**Crystals of three elements: mean nearest-neighbour distance, band gap and density**

Listed below are 10 crystals of three elements together with their mean nearest-neighbour distance, band gap and density, as calculated in Quantum ESPRESSO at the revPBE+D3(BJ) level.

| crystal | mean nearest-neighbour distance (Å) | band gap (eV) | density (g/cm³) |
|---|---|---|---|
| InAlN2 (R3m) | 1.9458 | 0.881 | 5.5 |
| GaAlN2 (P3m1) | 1.8997 | 3.014 | 4.8 |
| NaLiCl2 (P4/mmm) | 2.6666 | 5.970 | 2.2 |
| GaInN2 (P3m1) | 1.9977 | 0.393 | 6.6 |
| MgZnO2 (R-3m) | 2.1128 | 2.387 | 5.3 |
| Rb3Ca2Cl7 (I4/mmm) | 2.8654 | 5.228 | 2.5 |
| LaAlGe (I4_1md) | 2.7154 | 0.000 | 5.9 |
| Ga4PN3 (P-43m) | 2.0383 | 0.000 | 5.4 |
| InCuO2 (R-3m) | 1.9304 | 0.386 | 6.4 |
| AlAuO2 (R-3m) | 2.1039 | 0.000 | 9.8 |

There is a tendency, rather than a strict rule, for a higher density to accompany a smaller band gap. The trend does not hold for GaInN2 and Ga4PN3. Although the density of GaInN2 is higher (6.6 g/cm³ against 5.4 g/cm³), its band gap of 0.393 eV is larger than the 0.000 eV of Ga4PN3.